## The electron affinity, band gap and ionisation energy of films with (110) faces, as calculated

Here are 12 films with (110) faces with their electron affinity, band gap and ionisation energy, calculated with HSE06 using VASP. All structures had been relaxed beforehand with PBEsol.

```
crystal         crystal structure             film  electron affinity (eV)  band gap (eV)  ionisation energy (eV)
GeSn(110)             zinc blende  4.3 Å, H-capped                    3.02          2.258                    5.28
YScN2(110)                 P4/mmm           11.7 Å                    2.73          0.991                    3.72
ZnSnAs2(110)                I-42d            4.1 Å                    4.00          1.504                    5.50
LuNiSb(110)          half-Heusler            4.4 Å                    2.97          0.625                    3.60
InAs(110)             zinc blende            6.4 Å                    4.35          0.920                    5.27
LiAlH4(110)                 P-43m            8.5 Å                    2.59          4.862                    7.45
TiO2(110)                I4_1/amd            8.0 Å                    3.81          4.140                    7.95
AlP(110)              zinc blende            3.9 Å                    3.51          3.041                    6.55
ZnS(110)              zinc blende           11.4 Å                    3.11          3.644                    6.76
SnSe(110)               rock salt            8.4 Å                    3.68          1.099                    4.78
KNaLi2Te2(110)               Pmma            4.6 Å                    1.67          2.805                    4.47
ScPdSb(110)          half-Heusler           11.1 Å                    3.70          0.256                    3.95
```

Crystals with a higher ionisation energy mostly have a larger band gap as well, though not in every case. ZnSnAs2(110) doesn't follow this. Its ionisation energy is higher than that of KNaLi2Te2(110) (5.50 eV against 4.47 eV), yet its band gap, 1.504 eV, is smaller than the 2.805 eV of KNaLi2Te2(110). In terms of band gap, the range runs from 0.256 eV for ScPdSb(110) up to 4.862 eV for LiAlH4(110).